## Formation energy, density of states near the Fermi level and net spin moment per atom of crystals of space group R-3m

The table lists formation energy, density of states near the Fermi level and net spin moment per atom for 9 crystals of space group R-3m, all calculated with PBEsol in GPAW.

```
crystal     formation energy (eV/atom)  DOS within 0.2 eV of the Fermi level (states/eV per atom)  net moment per atom (μB)
TiNbO4                           −2.69                                                       0.62                      0.16
Co4SiGe                          −0.06                                                       1.40                      0.23
Hf2FePt3                         −0.72                                                       0.89                      0.31
CoNiPt4Ru2                        0.30                                                       1.45                      0.47
Fe3PtSiS2                        −0.13                                                       0.85                      0.82
MgMn2GaNi4                       −0.15                                                       0.71                      1.04
InFe2Co4Si                       −0.17                                                       0.63                      1.30
Fe2Co3Ni3                         0.08                                                       1.41                      1.52
Fe3Ni2                            0.07                                                       1.16                      1.82
```

The highest density of states near the Fermi level in the table is that of CoNiPt4Ru2 (1.45 states/eV per atom), the lowest that of TiNbO4 (0.62 states/eV per atom). On the whole, crystals with a higher density of states near the Fermi level also have a higher formation energy, though not without exception. Against the trend, Hf2FePt3 has a formation energy of −0.72 eV/atom, lower than the −0.15 eV/atom of MgMn2GaNi4, even though its density of states near the Fermi level of 0.89 states/eV per atom is higher than the 0.71 states/eV per atom of MgMn2GaNi4. Averaged over the 4 crystals that contain cobalt, the density of states near the Fermi level is 1.22 states/eV per atom. The remaining crystals average 0.85 states/eV per atom. Although TiNbO4 and InFe2Co4Si are close in density of states near the Fermi level, at 0.62 states/eV per atom and 0.63 states/eV per atom, their formation energies of −2.69 eV/atom and −0.17 eV/atom are well apart.